I ran vdW-DF-cx calculations in SIESTA 5.4.2 for 7 crystals of space group I-4m2, and the table collects their maximum atomic spin moments. I used structures that had already been relaxed with PBEsol. Mean atomic masses are not from the calculations but from the formulas.

```
crystal    mean atomic mass (u)  max. spin moment of an atom (μB)
MnCoSb                       79                               3.2
Li2FeNiO4                    24                               2.8
MnCuSb                       80                               3.9
MnNiSb                       78                               3.6
MnPtSb                      124                               3.9
RbMnCuS2                     54                               3.7
HfCoNiSi2                    70                               0.0
```

Where the mean atomic mass is higher, the maximum atomic spin moment is usually larger too. MnCoSb does not fit the trend. Compared with RbMnCuS2, its mean atomic mass is higher (79 u against 54 u), while its maximum atomic spin moment is smaller (3.2 μB against 3.7 μB). Averaged over the 3 crystals that contain nickel, the maximum atomic spin moment is 2.1 μB, against 3.7 μB for the rest.